Calculated values of substitution energy, distance to the site's neighbours and change in volume per atom for 10 point defects in crystals that contain arsenic follow. Method: PET-OMat-S. Program: UPET.

| crystal | crystal structure | defect | substitution energy (eV) | mean distance to neighbours (Å) | change in volume (%) |
|---|---|---|---|---|---|
| AlIn2Sb2As | P3m1 | Cd-doped, cell of 24 atoms | 0.5 | 2.76 | -0.52 |
| AlGaIn2As2P2 | Fmm2 | Sn-doped, cell of 32 atoms | 1.2 | 2.62 | 1.85 |
| GaIn3As4 | R3m | Al-doped, cell of 32 atoms | -0.3 | 2.56 | -0.17 |
| In4AsP3 | R3m | Sn-doped, cell of 32 atoms | 0.5 | 2.59 | 0.40 |
| Ni4As3Se5 | R3 | Mg-doped, cell of 24 atoms | 0.0 | 2.64 | 4.06 |
| AlAs | wurtzite | Sn-doped, cell of 48 atoms | 1.2 | 2.65 | 1.01 |
| AlInAsP | P3m1 | C-doped, cell of 36 atoms | 2.1 | 2.16 | -3.12 |
| GaAlAs2 | R3m | Te-doped, cell of 28 atoms | 0.4 | 2.72 | 2.13 |
| BeSnAs2 | I-42d | Al-doped, cell of 32 atoms | -0.4 | 2.50 | -1.59 |
| Ir2SbAsS2 | P2_1 | Si-doped, cell of 24 atoms | -0.3 | 2.40 | -2.12 |

Mg-doped Ni4As3Se5 has the largest change in volume per atom in the table (4.06 %), C-doped AlInAsP the smallest change in volume per atom (-3.12 %). The distance to the site's neighbours mostly follows the change in volume per atom, being larger in crystals whose change in volume per atom is larger. Sn-doped AlGaIn2As2P2 and Cd-doped AlIn2Sb2As run against the tendency. Sn-doped AlGaIn2As2P2 has the larger change in volume per atom, 1.85 % against -0.52 %, yet the smaller distance to the site's neighbours, 2.62 Å against 2.76 Å. Each defect is neutral, and its energy is for exchange of atoms with the pure elements.